Formation energy, density and volume per atom calculated for crystals that contain silver

I calculated the formation energy, density and volume per atom of 10 crystals that contain silver with r2SCAN, using VASP, and collected the results in the following table. Unlike the other columns, the mean atomic mass did not come from the calculations, since it follows from the formula alone.

```
crystal,structure,formation energy (eV/atom),density (g/cm³),mean atomic mass (u),volume per atom (Å³)
Cs2InAgI6,Fm-3m,-1.182,4.92,124.99,42.19
Ag2ICl,P3m1,-0.483,5.07,94.52,30.96
Li2Al3Ag3,Pmmn,-0.149,5.48,52.30,15.85
GaAgTe2,Ima2,-0.271,5.79,108.20,31.01
Al8NiAg7,Pm-3m,-0.004,6.85,64.35,15.60
LaAgSb2,P4/nmm,-0.859,7.59,122.58,26.83
Ag5Sn,R32,0.012,9.98,109.68,18.25
Ti2Ta2Cu5Ag,P4mm,0.049,10.07,88.32,14.56
Ag4Hg4Pd,I4/mmm,-0.003,12.88,148.92,19.20
AgAuPt,C2/c,-0.013,16.64,166.64,16.63
```

Of all the crystals in the table, Cs2InAgI6 had the largest volume per atom (42.19 Å³), and Ti2Ta2Cu5Ag had the smallest volume per atom (14.56 Å³). Crystals with a larger volume per atom tended to have a lower formation energy. This did not hold for Ag4Hg4Pd and Li2Al3Ag3. The volume per atom of Ag4Hg4Pd was larger, 19.20 Å³ against 15.85 Å³, yet its formation energy was higher, -0.003 eV/atom against -0.149 eV/atom.